Table of maximum gap near the Fermi level, substitution energy and change in volume per atom: antimony-doped crystals that contain tin

We calculated the maximum gap near the Fermi level, substitution energy and change in volume per atom of 8 antimony-doped crystals that contain tin with r2SCAN in VASP 6.6.1 and give the results in the table.

\begin{tabular}{lrrrrr}
\hline
crystal & crystal structure & defect & max. gap near the Fermi level (eV) & substitution energy (eV) & change in volume (\%) \\
\hline
HfNiSn & half-Heusler & Sb-doped, cell of 24 atoms & 0.5 & -0.1 & -0.1 \\
Si3Sn & P3m1 & Sb-doped, cell of 36 atoms & 0.3 & 0.5 & -0.2 \\
Si7Sn & I-42m & Sb-doped, cell of 32 atoms & 0.5 & 0.5 & -0.2 \\
HfSn3S8 & R-3m & Sb-doped, cell of 24 atoms & 0.2 & 0.9 & 0.5 \\
SiSn & zinc blende & Sb-doped, cell of 32 atoms & 0.5 & 1.0 & 0.7 \\
SiGeSn2O8 & Cmmm & Sb-doped, cell of 48 atoms & 1.8 & 1.9 & 2.5 \\
Zn4GeSnO8 & F-43m & Sb-doped, cell of 28 atoms & 0.8 & 3.0 & 6.7 \\
Si7SnC8 & F-43m & Sb-doped, cell of 32 atoms & 1.8 & 4.0 & 2.6 \\
\hline
\end{tabular}

Crystals with a larger change in volume per atom mostly have a higher substitution energy as well, though not in every case. This does not hold for Sb-doped HfNiSn against Sb-doped Si3Sn. With -0.1 % its change in volume per atom is larger than the -0.2 % of Sb-doped Si3Sn, but its substitution energy is lower: -0.1 eV compared with 0.5 eV.

Each defect is neutral, and its energy assumes that atoms are exchanged with the pure elements.